Table of band gaps for crystals of space group P3m1 that contain selenium

For 8 crystals of space group P3m1 that contain selenium, the band gaps given here were calculated with LDA, using VASP. Before these calculations, the structures were relaxed with r2SCAN. Unlike the other columns, the mean atomic mass comes from the formula alone and not from the calculations.

```
crystal     band gap (eV)  mean atomic mass (u)
Mg2Zn2SeS3            1.7                    44
Zn2SeS                1.3                    60
Zn2CdSe3              0.6                    80
InCuSe2               0.0                    84
Cd3Se2S               0.4                    88
InAgSe2               0.0                    95
ZnHgSe2               0.0                   106
Hg4Te2SeS             0.0                   146
```

Taken as a whole, the table shows a tendency for the band gap to be smaller in crystals whose mean atomic mass is higher. For Cd3Se2S (mean atomic mass 88 u, band gap 0.4 eV) and InCuSe2 (mean atomic mass 84 u, band gap 0.0 eV), the tendency fails: the higher mean atomic mass belongs to Cd3Se2S, yet its band gap is larger. Among the 4 crystals that contain zinc, the band gap averages 0.9 eV, while the others average 0.1 eV.